For 7 films with (001) faces that contain chlorine I computed the mean nearest-neighbour distance and band gap with PBEsol in GPAW 26.7.0. The table gives the results.

| crystal | crystal structure | film | mean nearest-neighbour distance (Å) | band gap (eV) |
|---|---|---|---|---|
| CuAgCl2(001) | – | 11 Å, Cu at the surface | 2.4504 | 0.396 |
| KFeCl3(001) | Pnma | 21.3 Å | 2.5392 | 0.000 |
| KAuCl2(001) | – | 12 Å, Au at the surface | 2.6722 | 0.696 |
| Na2AgCl3(001) | – | 8 Å, Na at the surface | 2.7162 | 1.902 |
| AgAuCl2(001) | – | 11 Å, Au at the surface | 2.7240 | 0.000 |
| Rb2AgCl3(001) | – | 8 Å, Rb at the surface | 2.7821 | 0.000 |
| CsCl(001) | rock salt | 13.8 Å | 3.4106 | 4.734 |

With a mean nearest-neighbour distance of 2.7162 Å for Na2AgCl3(001) and 2.7240 Å for AgAuCl2(001), the two are close, yet the band gap differs clearly: 1.902 eV against 0.000 eV. Knowing the mean nearest-neighbour distance of a crystal here says little about its band gap.